# Density and mean nearest-neighbour distance of crystals that contain zirconium

Listed below are density and mean nearest-neighbour distance of 17 crystals that contain zirconium. Every value was calculated with PBEsol using GPAW 26.7.0.

<table>
<tr><th>crystal</th><th>structure</th><th>density (g/cm³)</th><th>mean nearest-neighbour distance (Å)</th></tr>
<tr><td>ZrSi5Ge6</td><td>Cm</td><td>4.4</td><td>2.418</td></tr>
<tr><td>ZrPb</td><td>Pnma</td><td>10.5</td><td>2.928</td></tr>
<tr><td>ZrHfSi2</td><td>Pmn2_1</td><td>7.9</td><td>2.581</td></tr>
<tr><td>ZrSi</td><td>Pnma</td><td>5.7</td><td>2.588</td></tr>
<tr><td>Zr2Ni</td><td>I4/mcm</td><td>7.6</td><td>2.673</td></tr>
<tr><td>ZrCo2PbO6</td><td>P4/mmm</td><td>8.4</td><td>1.993</td></tr>
<tr><td>ZrNi2Si2</td><td>I4/mmm</td><td>6.5</td><td>2.376</td></tr>
<tr><td>Zr3TaC4</td><td>Cmmm</td><td>8.6</td><td>2.278</td></tr>
<tr><td>BaZrHfPbO6</td><td>I-4</td><td>8.3</td><td>2.211</td></tr>
<tr><td>ZrSnSe4</td><td>P-4m2</td><td>6.0</td><td>2.657</td></tr>
<tr><td>ZrMoN2</td><td>R-3m</td><td>8.3</td><td>2.200</td></tr>
<tr><td>Zr2SiGeO8</td><td>I-4</td><td>5.6</td><td>1.797</td></tr>
<tr><td>ZrHfCd2O6</td><td>R3</td><td>7.7</td><td>2.086</td></tr>
<tr><td>Zr2Fe</td><td>I4/mcm</td><td>7.3</td><td>2.674</td></tr>
<tr><td>ZrPtSi</td><td>Pnma</td><td>10.8</td><td>2.564</td></tr>
<tr><td>ZrTi3O8</td><td>C222</td><td>4.2</td><td>1.941</td></tr>
<tr><td>ZrCoAs</td><td>half-Heusler</td><td>7.8</td><td>2.498</td></tr>
</table>

With 10.8 g/cm³, ZrPtSi has the highest density in the table, while ZrTi3O8 has the lowest, 4.2 g/cm³. Here, knowing the mean nearest-neighbour distance of a crystal says little about its density. For ZrHfSi2 and ZrPtSi, similar values of mean nearest-neighbour distance, 2.581 Å and 2.564 Å, come with distinct values of density, 7.9 g/cm³ and 10.8 g/cm³. Taking the 3 crystals that contain lead as one group, their mean density is 9.1 g/cm³, against 7.0 g/cm³ for the rest.